## Formation energy and effective electron mass across crystals of space group P-3m1

The table below lists formation energy and effective electron mass for 12 crystals of space group P-3m1. All values were calculated with PBE in SIESTA 5.4.2.

| crystal | formation energy (eV/atom) | electron mass (mₑ) |
|---|---|---|
| YIn2N3 | -0.555 | 0.1 |
| Cs4In3TlI8 | -1.309 | 0.4 |
| Na3TaNb2O9 | -2.607 | 0.4 |
| Cs4AuRhC4 | 0.024 | 0.4 |
| YScInN3 | -1.280 | 0.5 |
| Li2Mg2Pb2O5 | -1.717 | 0.5 |
| Ba2Li2Mg2O5 | -2.229 | 0.7 |
| Ti2AlGa3O9 | -2.005 | 0.8 |
| LiInTl2Cl6 | -1.470 | 0.9 |
| Zr2GeO6 | -2.575 | 1.1 |
| HfAl2PbO6 | -2.610 | 1.1 |
| SrZrAl2O6 | -3.074 | 1.8 |

The largest effective electron mass belongs to SrZrAl2O6, with 1.8 mₑ. The smallest belongs to YIn2N3, with 0.1 mₑ. Crystals with a higher formation energy mostly have a smaller effective electron mass. It is a tendency, not a strict rule. LiInTl2Cl6 and Na3TaNb2O9 go against this. LiInTl2Cl6 has the higher formation energy, -1.470 eV/atom against -2.607 eV/atom. Yet its effective electron mass is larger, 0.9 mₑ against 0.4 mₑ. Na3TaNb2O9 has a formation energy of -2.607 eV/atom and HfAl2PbO6 one of -2.610 eV/atom, nearly the same. The effective electron mass is 0.4 mₑ for Na3TaNb2O9 but 1.1 mₑ for HfAl2PbO6.